Table of minimum optical phonon frequency, density of states near the Fermi level and Fermi velocity for crystals that contain lead

We calculated the minimum optical phonon frequency, density of states near the Fermi level and Fermi velocity of 7 crystals that contain lead with LDA in SIESTA 5.4.2, and the table summarizes the results.

```json
[
  {"crystal": "GePbAs2", "structure": "R3m", "min. optical phonon at Γ (cm⁻¹)": 36, "DOS within 0.2 eV of the Fermi level (states/eV per atom)": 0.2, "mean Fermi velocity (×10⁵ m/s)": 3.87},
  {"crystal": "HgPbTeSe", "structure": "R3m", "min. optical phonon at Γ (cm⁻¹)": 66, "DOS within 0.2 eV of the Fermi level (states/eV per atom)": 0.2, "mean Fermi velocity (×10⁵ m/s)": 5.44},
  {"crystal": "SnPbSbCl", "structure": "Amm2", "min. optical phonon at Γ (cm⁻¹)": 22, "DOS within 0.2 eV of the Fermi level (states/eV per atom)": 0.3, "mean Fermi velocity (×10⁵ m/s)": 7.17},
  {"crystal": "SnPbSbH", "structure": "Amm2", "min. optical phonon at Γ (cm⁻¹)": -27, "DOS within 0.2 eV of the Fermi level (states/eV per atom)": 0.4, "mean Fermi velocity (×10⁵ m/s)": 10.86},
  {"crystal": "PtPb2", "structure": "P-3m1", "min. optical phonon at Γ (cm⁻¹)": 74, "DOS within 0.2 eV of the Fermi level (states/eV per atom)": 0.4, "mean Fermi velocity (×10⁵ m/s)": 9.94},
  {"crystal": "Pb2NCl", "structure": "P-4m2", "min. optical phonon at Γ (cm⁻¹)": -71, "DOS within 0.2 eV of the Fermi level (states/eV per atom)": 0.5, "mean Fermi velocity (×10⁵ m/s)": 3.42},
  {"crystal": "Na2InPb", "structure": "F-43m", "min. optical phonon at Γ (cm⁻¹)": 77, "DOS within 0.2 eV of the Fermi level (states/eV per atom)": 0.6, "mean Fermi velocity (×10⁵ m/s)": 6.80}
]
```

Sorting the table by Fermi velocity does not bring the density of states near the Fermi level into any recognizable order. A word on the phonon frequencies listed here: by convention a negative value stands for an imaginary frequency, and any such value shows that the structure is unstable in this form.